For 16 crystals of space group P3m1 that contain nitrogen, the formation energy and basal-plane lattice thermal conductivity at 300 K were calculated with PET-MAD-S 1.6, using UPET, and the results are collected in the table.

```
crystal    formation energy (eV/atom)  basal-plane lattice thermal conductivity at 300 K (W/(m K))
YScInN3                       −1.3710                                                           10
GaInN2                        −0.3203                                                           85
ScAl3N4                       −1.6485                                                          113
AlIn3N4                       −0.4154                                                           62
Ga3AlN4                       −0.9165                                                          163
MgGeN2                        −0.5453                                                           60
GaAl3N4                       −1.4014                                                          172
Al2GaInN4                     −0.9421                                                          104
ScAlInN3                      −1.1217                                                            9
AlBPN                         −0.6304                                                          225
ScAl5N6                       −1.6431                                                          126
Al3InN4                       −1.1776                                                          124
ScIn5N6                       −0.4230                                                           65
ScAlGaN3                      −1.2640                                                           11
ScGa5N6                       −0.8483                                                           99
GaIn5N6                       −0.1752                                                           54
```

For this set of crystals, knowing the basal-plane lattice thermal conductivity at 300 K says little about the formation energy. If only the 8 crystals that contain indium are taken, the mean basal-plane lattice thermal conductivity at 300 K is 64 W/(m K). For the crystals that remain it is 121 W/(m K). In the basal-plane lattice thermal conductivity at 300 K column, the top value is found for AlBPN and the bottom value for ScAlInN3, 225 W/(m K) and 9 W/(m K) respectively.